**Computed density of states near the Fermi level and defect formation energy of point defects in crystals that contain nitrogen**

Below are r2SCAN values of density of states near the Fermi level and defect formation energy for 14 point defects in crystals that contain nitrogen, obtained with VASP.

```
crystal	crystal structure	defect	DOS within 0.4 eV of the Fermi level (states/eV per atom)	defect formation energy (eV)
PaN	rock salt	N vacancy, cell of 31 atoms	0.746	1.2
ZrHfN	Pmn2_1	Zr vacancy, cell of 23 atoms	0.510	4.0
ZrTi3N4	Pm-3m	Zr vacancy, cell of 31 atoms	0.400	3.5
MoN	P6_3mc	N vacancy (site 2 of 2), cell of 31 atoms	0.389	2.3
WMoN2	P6_3/mmc	N vacancy, cell of 31 atoms	0.363	1.7
Hf3Ti3C2N4	Cm	C vacancy (next to 4 Hf and 2 Ti), cell of 35 atoms	0.326	2.1
Nb7MoN8	Pmm2	Nb vacancy (site 2 of 5), cell of 31 atoms	0.277	2.5
Hf2CN	P-3m1	Hf vacancy, cell of 35 atoms	0.254	6.2
ZrHfN2	Pm	Hf vacancy (site 3 of 3), cell of 23 atoms	0.253	2.3
Zr2CN	P4/mmm	Zr vacancy (next to 4 C and 2 N), cell of 31 atoms	0.211	6.3
TaNbIn2N4	P-6m2	In-on-Nb antisite, cell of 32 atoms	0.197	4.9
Zr5C3N2	R-3m	Zr vacancy (site 2 of 3), cell of 39 atoms	0.157	6.0
Ta5NbN6	Pm	C interstitial, cell of 25 atoms	0.147	3.1
In3AsPN	P3m1	P-on-N antisite, cell of 24 atoms	0.076	-1.5
```

Extremes of defect formation energy: the Zr vacancy in Zr2CN at 6.3 eV and the P-on-N antisite in In3AsPN at −1.5 eV. Sorting by defect formation energy reveals no consistent pattern in the density of states near the Fermi level. All defects are neutral. Their energies are for atom exchange with the pure elements.